Table of maximum gap near the Fermi level, distance to the site's neighbours and substitution energy for point defects in crystals that contain tellurium

The table lists maximum gap near the Fermi level, distance to the site's neighbours and substitution energy for 9 point defects in crystals that contain tellurium, calculated with r2SCAN+D4 in the unnamed code.

| crystal | crystal structure | defect | max. gap near the Fermi level (eV) | mean distance to neighbours (Å) | substitution energy (eV) |
|---|---|---|---|---|---|
| Al2CuAgTe4 | I-4 | P-doped, cell of 32 atoms | 1.7 | 2.33 | 0.81 |
| Zn7TeSe2S4 | R3m | Ga-doped, cell of 42 atoms | 0.5 | 2.55 | 1.80 |
| Cs2TeCl6 | Fm-3m | Bi-doped, cell of 36 atoms | 2.7 | 2.64 | -0.63 |
| Ga2TeSe2 | I4_1md | Bi-doped, cell of 30 atoms | 0.8 | 2.71 | 1.22 |
| HgZnTe2 | R3m | Au-doped, cell of 28 atoms | 0.3 | 2.73 | 1.43 |
| CdCuAgSiTe4 | I-4 | Au-doped, cell of 40 atoms | 0.6 | 2.74 | 1.12 |
| ZnBeTe2 | I-42d | Ga-doped, cell of 32 atoms | 1.2 | 2.75 | 1.38 |
| Cd2TeSe | R3m | I-doped, −1.2% biaxial strain in the (0001) plane, cell of 28 atoms | 0.8 | 3.03 | 0.56 |
| Sr5TeSe4 | I4/m | S-doped, cell of 40 atoms | 2.5 | 3.10 | -0.21 |

A larger maximum gap near the Fermi level generally goes with a lower substitution energy here, though not in every case. An exception: Ga-doped ZnBeTe2 has a larger maximum gap near the Fermi level than Au-doped CdCuAgSiTe4 (1.2 eV against 0.6 eV), yet its substitution energy is higher (1.38 eV against 1.12 eV). Bi-doped Cs2TeCl6 has the largest maximum gap near the Fermi level in the table (2.7 eV), and Au-doped HgZnTe2 has the smallest maximum gap near the Fermi level (0.3 eV). Mean maximum gap near the Fermi level: 0.7 eV for the 3 crystals that contain zinc, 1.5 eV for the remaining ones.

All defects are neutral. Defect energies refer to exchange of atoms with the pure elements.